**The effective hole mass and band gap of crystals of space group P3m1 from calculation**

The calculations used r2SCAN+D3(BJ) as implemented in GPAW 26.7.0. They were carried out for 7 crystals of space group P3m1. The table gives the resulting effective hole mass and band gap. The crystal structures had been relaxed with PBE before these calculations. These calculations do not show whether every crystal here can be made. Some of them exist only on paper.

| crystal | hole mass (mₑ) | band gap (eV) |
|---|---|---|
| Zn2CdHgS4 | 0.395 | 1.1 |
| Al2AsP | 0.366 | 2.0 |
| ZnBeTeSe | 0.354 | 1.8 |
| Al3SbAs2 | 0.267 | 1.0 |
| Ga2AsP | 0.189 | 1.1 |
| Al4GaInSb6 | 0.169 | 0.5 |
| GaAlSb2 | 0.120 | 0.6 |

Zn2CdHgS4 has the largest effective hole mass of the table, 0.395 mₑ. GaAlSb2 has the smallest, 0.120 mₑ. Crystals with a larger band gap mostly have a larger effective hole mass as well. ZnBeTeSe does not fit this pattern when set beside Zn2CdHgS4. Its band gap is larger, 1.8 eV against 1.1 eV. Its effective hole mass is smaller, 0.354 mₑ against 0.395 mₑ. The 3 crystals that contain gallium have a mean effective hole mass of 0.159 mₑ. The others have a mean of 0.346 mₑ.